Calculations with LDA in GPAW gave the minimum direct gap and effective hole mass of the 7 crystals that contain zirconium shown below. Relaxation of the structures was done separately, with PBE+D3(BJ), before the present calculations. The mean atomic mass is not a computed result. It follows from the chemical formula. Calculations of this kind do not show whether all of these crystals can be made. Some exist only on paper.

\begin{tabular}{lrrrr}
\hline
crystal & structure & minimum direct gap (eV) & mean atomic mass (u) & hole mass (mₑ) \\
\hline
ZrHf3Se3S5 & Pm & 0.377 & 85 & 0.27 \\
ZrPtS4 & P2/m & 0.706 & 69 & 0.53 \\
ZrTiI8 & C2 & 1.000 & 115 & 0.59 \\
ZrSn4Se2S8 & P3m1 & 0.973 & 65 & 0.64 \\
ZrHf3S8 & P-3m1 & 0.751 & 74 & 0.72 \\
ZrTiN2Cl2 & P2/m & 1.518 & 40 & 0.78 \\
ZrSn4S10 & P-3m1 & 1.365 & 59 & 0.93 \\
\hline
\end{tabular}

ZrTiN2Cl2 shows the largest minimum direct gap of the set, 1.518 eV, and ZrHf3Se3S5 the smallest, 0.377 eV. A larger effective hole mass generally goes with a larger minimum direct gap. An exception is ZrHf3S8. With a larger effective hole mass than ZrTiI8 (0.72 mₑ and 0.59 mₑ), it has the smaller minimum direct gap (0.751 eV and 1.000 eV).